**Memo on density, volume per atom and lattice parameter b of crystals of space group Pm that contain silicon**

The table below lists the density, volume per atom and lattice parameter b of 7 crystals of space group Pm that contain silicon, which I calculated with TPSS in VASP 6.6.1. Unlike the calculated columns, the mean atomic mass needs nothing beyond the formula.

```json
[
  {"crystal": "ZrTi2NiSi4", "mean atomic mass (u)": 44.75, "density (g/cm³)": 4.889, "volume per atom (Å³)": 15.200, "b (Å)": 3.715},
  {"crystal": "Ti2PdPtSi4", "mean atomic mass (u)": 63.70, "density (g/cm³)": 6.934, "volume per atom (Å³)": 15.255, "b (Å)": 3.773},
  {"crystal": "CoNi2PtSi4", "mean atomic mass (u)": 60.47, "density (g/cm³)": 7.988, "volume per atom (Å³)": 12.570, "b (Å)": 3.344},
  {"crystal": "NiPd3Si2Ge2", "mean atomic mass (u)": 72.42, "density (g/cm³)": 8.146, "volume per atom (Å³)": 14.764, "b (Å)": 3.437},
  {"crystal": "HfTiSiGe", "mean atomic mass (u)": 81.77, "density (g/cm³)": 8.245, "volume per atom (Å³)": 16.468, "b (Å)": 3.791},
  {"crystal": "ZrHfSiGe", "mean atomic mass (u)": 92.61, "density (g/cm³)": 8.669, "volume per atom (Å³)": 17.740, "b (Å)": 3.790},
  {"crystal": "CoPtIr2Si4", "mean atomic mass (u)": 93.85, "density (g/cm³)": 11.302, "volume per atom (Å³)": 13.788, "b (Å)": 3.332}
]
```

In general, a larger volume per atom goes with a larger lattice parameter b in this set, with some exceptions. One exception is ZrHfSiGe: its volume per atom is larger than that of HfTiSiGe (17.740 Å³ against 16.468 Å³), yet its lattice parameter b is smaller (3.790 Å against 3.791 Å). Averaged over the 3 crystals that contain titanium, the lattice parameter b is 3.760 Å, against 3.476 Å for the rest.